LAMMPS calculations with Stillinger-Weber give the bulk modulus and shear modulus listed here for 10 crystals of space group Imm2.

| crystal | bulk modulus (GPa) | shear modulus (GPa) |
|---|---|---|
| ZnHg2Te3 | 45 | 16 |
| ZnCdHgTe3 | 46 | 18 |
| Zn3Hg2Se5 | 59 | 23 |
| ZnCdHgSe3 | 57 | 25 |
| Zn2CdHg2S5 | 73 | 28 |
| ZnCdHgS3 | 72 | 28 |
| Cd4HgSe5 | 53 | 28 |
| Cd2HgSeS2 | 59 | 32 |
| Zn3TeSeS | 86 | 34 |
| ZnCd3SeS3 | 65 | 38 |

The bulk modulus and the shear modulus tend to rise together: a higher bulk modulus mostly comes with a higher shear modulus. The trend fails for Zn3Hg2Se5 against Cd4HgSe5. Bulk modulus: 59 GPa and 53 GPa. Shear modulus: 23 GPa and 28 GPa. So Zn3Hg2Se5 has the higher bulk modulus, yet its shear modulus is lower. Replacing one element by the next in its group lowers the bulk modulus at each step: ZnCdHgS3 72 GPa, ZnCdHgSe3 57 GPa, ZnCdHgTe3 46 GPa.